We calculated the mean nearest-neighbour distance and density of 6 crystals of four elements with PBEsol in Quantum ESPRESSO 7.5 and give the results in the table. Whether every crystal listed here can actually be made is not something these calculations tell us. Some are known only on paper.

| crystal | mean nearest-neighbour distance (Å) | density (g/cm³) |
|---|---|---|
| SrSnPCl (R3m) | 2.79 | 3.943 |
| AlIn2Sb2As (P3m1) | 2.64 | 5.208 |
| Zn2HgSe2S (Imm2) | 2.43 | 6.213 |
| AlSbP2Cl2 (P2/m) | 2.38 | 3.557 |
| NbMoSiC (Pmn2_1) | 2.28 | 7.358 |
| Sc2CuAgO4 (P2/m) | 1.97 | 5.178 |

Of the crystals in the table, NbMoSiC has the highest density, 7.358 g/cm³, and AlSbP2Cl2 the lowest, 3.557 g/cm³. In this table the mean nearest-neighbour distance and the density show no clear relation.